For each of 19 films that contain phosphorus, the table gives the minimum direct gap, ionisation energy and electron affinity as calculated with HSE06@PBE in GPAW 26.7.0. The atomic positions and cell shapes come from an earlier relaxation with PBEsol.

| crystal | crystal structure | film | minimum direct gap (eV) | ionisation energy (eV) | electron affinity (eV) |
|---|---|---|---|---|---|
| LuPO4(110) | I4_1/amd | 9.6 Å | 6.530 | 8.897 | 2.37 |
| Ag3PS4(100) | Pmn2_1 | 11.3 Å | 2.925 | 6.359 | 3.43 |
| AlP(110) | zinc blende | 7.7 Å | 2.555 | 6.256 | 4.16 |
| Al3Ga2As3P2(010) | Cm | 4.0 Å | 2.780 | 6.047 | 3.43 |
| BP(110) | – | 10 Å, P at the surface | 2.371 | 6.017 | 4.73 |
| Al2GaP3(010) | Imm2 | 11.6 Å | 2.517 | 6.016 | 4.06 |
| Al3SbAsP(010) | Cm | 4.1 Å | 2.635 | 5.972 | 3.43 |
| Al5As3P2(100) | Imm2 | 7.9 Å | 1.968 | 5.960 | 4.01 |
| Zn2PI(11-20) | P3m1 | 8.1 Å | 2.835 | 5.945 | 3.11 |
| Al2GaInP4(010) | Cm | 9.8 Å | 2.023 | 5.937 | 4.23 |
| AlInP2(11-20) | R3m | 6.0 Å | 1.252 | 5.891 | 4.66 |
| Al2AsP(11-20) | R3m | 5.9 Å | 0.965 | 5.872 | 4.91 |
| Al3In2P5(100) | Imm2 | 6.0 Å | 1.451 | 5.870 | 4.75 |
| Al2In3SbP4(010) | Cm | 6.2 Å | 1.289 | 5.660 | 4.55 |
| Al2GaAsP2(010) | Imm2 | 5.9 Å | 1.461 | 5.641 | 4.78 |
| Ga3AsP2(100) | I-4m2 | 7.8 Å | 2.315 | 5.566 | 3.82 |
| InP(110) | zinc blende | 22.8 Å | 1.587 | 5.555 | 3.97 |
| ZnP2(001) | P4_12_12 | 4.6 Å | 2.626 | 5.481 | 3.23 |
| K4ZnP2(11-20) | R-3m | 5.6 Å | 1.113 | 2.471 | 1.36 |

Of the crystals listed, LuPO4(110) has the largest minimum direct gap (6.530 eV) and Al2AsP(11-20) the smallest (0.965 eV). The table shows a broad positive relation between ionisation energy and minimum direct gap: a higher ionisation energy usually accompanies a larger minimum direct gap. A deviation: AlInP2(11-20) has ionisation energy 5.891 eV and minimum direct gap 1.252 eV, while ZnP2(001) has ionisation energy 5.481 eV and minimum direct gap 2.626 eV. Although the ionisation energy of AlInP2(11-20) is higher, its minimum direct gap is smaller.